# Elastic constant C11 and lattice parameter a of crystals of the Cu3Au type

For 11 crystals of the Cu3Au type, elastic constant C11 and lattice parameter a were calculated with PET-OMat-S using UPET. The results are tabulated below.

| crystal | C11 (GPa) | a (Å) |
|---|---|---|
| InCd3 | 41 | 4.593 |
| Mn3Si | 139 | 3.600 |
| CuPt3 | 273 | 3.891 |
| MnPd3 | 169 | 3.920 |
| GdTl3 | 64 | 4.816 |
| MgAg3 | 94 | 4.156 |
| Fe3Si | 231 | 3.573 |
| ScIn3 | 73 | 4.548 |
| ScSi3 | 96 | 3.961 |
| LaIn3 | 79 | 4.796 |
| YIn3 | 68 | 4.661 |

The largest lattice parameter a is found for GdTl3 and the smallest lattice parameter a for Fe3Si, at 4.816 Å and 3.573 Å. The lattice parameter a and the elastic constant C11 largely run against each other: a larger lattice parameter a usually comes with a lower elastic constant C11. An exception: the lattice parameter a of LaIn3 is larger than that of InCd3 (4.796 Å against 4.593 Å), whereas its elastic constant C11 is higher (79 GPa against 41 GPa).